The rows hold 11 crystals that contain phosphorus. Their density and volume per atom are calculated values, obtained with rev-vdW-DF2 in VASP. Mean atomic masses follow from the formulas. They are not results of the calculations.

\begin{tabular}{lrrr}
\hline
crystal & mean atomic mass (u) & density (g/cm³) & volume per atom (Å³) \\
\hline
BP (Fmm2) & 20.89 & 2.118 & 16.383 \\
AlPS4 (I222) & 31.03 & 2.139 & 24.095 \\
B6PN5 (P-6m2) & 13.82 & 2.243 & 10.235 \\
ScB7P8 (Pmm2) & 23.03 & 2.469 & 15.488 \\
InBP2 (P-6m2) & 46.89 & 3.369 & 23.112 \\
CoPS3 (P4mm) & 37.22 & 3.468 & 17.823 \\
PBr3 (P6\_3) & 67.67 & 3.482 & 32.273 \\
Ga2PCl (Pmn2\_1) & 51.47 & 3.742 & 22.840 \\
Zn2PBr (P3m1) & 60.41 & 4.176 & 24.021 \\
Sb2PCl (P3m1) & 77.49 & 4.944 & 26.026 \\
CrWP2I2 (P-6m2) & 91.93 & 7.638 & 19.985 \\
\hline
\end{tabular}

Sort the rows by volume per atom, and the mean atomic mass mostly rises along with it. Compare AlPS4 with CrWP2I2. The volume per atom is 24.095 Å³ for AlPS4 and 19.985 Å³ for CrWP2I2. The mean atomic mass is 31.03 u and 91.93 u. So AlPS4 has the larger volume per atom and yet the lower mean atomic mass. Of the crystals, 4 contain boron. Their mean volume per atom is 16.304 Å³, against 23.866 Å³ for the others. At the top for volume per atom stands PBr3, with 32.273 Å³. At the bottom stands B6PN5, with 10.235 Å³.